## Change in volume per atom, distance to the site's neighbours and maximum gap near the Fermi level of bismuth-doped crystals

The table below has 11 bismuth-doped crystals in it. The columns are change in volume per atom, distance to the site's neighbours and maximum gap near the Fermi level. None of it is measured. It all comes from r2SCAN runs in the unnamed code.

```
crystal     crystal structure                      defect  change in volume (%)  mean distance to neighbours (Å)  max. gap near the Fermi level (eV)
Cu2SiS3                    Cc  Bi-doped, cell of 36 atoms                  3.78                             2.64                                1.50
ZnS                       R3m  Bi-doped, cell of 30 atoms                  3.70                             2.78                                1.35
GaP               zinc blende  Bi-doped, cell of 32 atoms                  2.88                             2.62                                1.47
Ag3AsS4                Pmn2_1  Bi-doped, cell of 32 atoms                  2.57                             2.50                                0.92
Si                       C2/m  Bi-doped, cell of 32 atoms                  2.48                             2.69                                0.25
SiGe              zinc blende  Bi-doped, cell of 32 atoms                  1.97                             2.66                                0.44
BaScCuSe3                Cmcm  Bi-doped, cell of 36 atoms                  1.37                             2.60                                0.57
SiGe2Sn3N8                 Pm  Bi-doped, cell of 42 atoms                  1.31                             2.18                                0.32
Ca2Nb2O7                Fd-3m  Bi-doped, cell of 44 atoms                  0.60                             2.27                                2.01
BeTe                 wurtzite  Bi-doped, cell of 36 atoms                  0.23                             2.49                                2.25
SiSn6O8                 F-43m  Bi-doped, cell of 30 atoms                 -0.81                             2.17                                0.41
```

Put the distance to the site's neighbours next to the change in volume per atom. Mostly, when one goes up, so does the other. Here's an exception. The distance to the site's neighbours of Bi-doped Si, 2.69 Å, is larger than the 2.64 Å of Bi-doped Cu2SiS3. Even so, the change in volume per atom of Bi-doped Si is smaller: 2.48 %, where Bi-doped Cu2SiS3 has 3.78 %. The distance to the site's neighbours runs from 2.17 Å for Bi-doped SiSn6O8 up to 2.78 Å for Bi-doped ZnS. Here's a pair worth a look. Distance to the site's neighbours: 2.50 Å for Bi-doped Ag3AsS4, 2.49 Å for Bi-doped BeTe. Close. Change in volume per atom: 2.57 % and 0.23 %. Not close.